Crystals of 5 elements: computed density and band gap

The table lists 17 crystals of 5 elements. For each, it gives the density and band gap. The values were calculated with PBEsol in Quantum ESPRESSO 7.5.

```
crystal         structure  density (g/cm³)  band gap (eV)
RbSrCO3F            P-6m2            3.659          4.243
La3YTa2Nb2O16          C2            6.898          3.702
ScAl4GaIn2O12          P1            4.773          3.138
NaLiMgGeO4             Cm            4.050          3.087
BaSrZrTiO6           P4/n            5.788          2.465
Sc3Al3GaBN8            Pm            3.724          2.400
ZrHfSiPbO8          I-4m2            7.115          2.182
NaLiTiCu2Se4        P-42m            4.198          1.266
TiZn3NiSiO8           R3m            5.411          1.196
CsPbHCO3            P-6m2            5.449          1.082
Ca2Pb2BiSbS          I4mm            6.548          0.617
Sr3Al6InCd2Sb3       P31m            4.594          0.000
Ba2Ca2Cu3HgO8      P4/mmm            6.208          0.000
Ga2In2SbAs2P         Pmm2            5.353          0.000
AlGa2InP3N             Cm            4.312          0.000
BaSrHf2Au4Bi4         R3m           10.854          0.000
Mg2Zn2SiGeS8         C2/m            3.366          0.000
```

Of all the crystals, BaSrHf2Au4Bi4 reached the highest density: 10.854 g/cm³. Mg2Zn2SiGeS8 had the lowest density: 3.366 g/cm³. No clear pattern connected density with band gap among these crystals. With PBEsol, calculated band gaps usually come out below measured values.